**Calculated gap between filled and empty levels, maximum atomic spin moment and maximum shift of a host atom of hydrogen interstitials**

Listed below are the calculated gap between filled and empty levels, maximum atomic spin moment and maximum shift of a host atom of 14 hydrogen interstitials. The calculations were done with PBE in VASP 6.6.1.

```
crystal    crystal structure                                                                     defect  gap between filled and empty levels (eV)  max. spin moment of an atom (μB)  max. shift of a host atom (Å)
GaP              zinc blende                                           H interstitial, cell of 33 atoms                                      0.00                             0.140                            0.5
AlSb             zinc blende                                           H interstitial, cell of 33 atoms                                      0.00                             0.171                            0.7
Zr2HfTiO8              I-42m                                           H interstitial, cell of 25 atoms                                      0.00                             0.545                            0.3
BaCuB2O5                  C2                                           H interstitial, cell of 28 atoms                                      0.00                             0.520                            0.7
LuVO4                 I4_1/a                                           H interstitial, cell of 25 atoms                                      0.08                             0.864                            0.3
WO3                ReO3 type                                           H interstitial, cell of 33 atoms                                      0.11                             0.383                            0.0
CaH2                    Pnma                                           H interstitial, cell of 25 atoms                                      0.23                             0.071                            0.1
AlN                 wurtzite                                           H interstitial, cell of 49 atoms                                      0.30                             0.183                            0.5
Mg4Te3S                 P3m1                                           H interstitial, cell of 33 atoms                                      0.43                             0.196                            0.3
CaS                   I4/mmm  H interstitial, −1.5% biaxial strain in the (001) plane, cell of 33 atoms                                      0.56                             0.207                            0.1
Ba2ScTaO6             P4/mmm                                           H interstitial, cell of 31 atoms                                      0.64                             0.333                            0.1
Ba2TiO4               I4/mmm                                           H interstitial, cell of 36 atoms                                      0.81                             0.243                            0.0
Y2O3                    R-3c                                           H interstitial, cell of 31 atoms                                      1.25                             0.243                            0.1
Si2CO6                    C2                                           H interstitial, cell of 37 atoms                                      1.86                             0.407                            1.0
```

The maximum shift of a host atom does not follow the maximum atomic spin moment in any obvious way here. The maximum atomic spin moment ranges from 0.071 μB for the H interstitial in CaH2 to 0.864 μB for the H interstitial in LuVO4.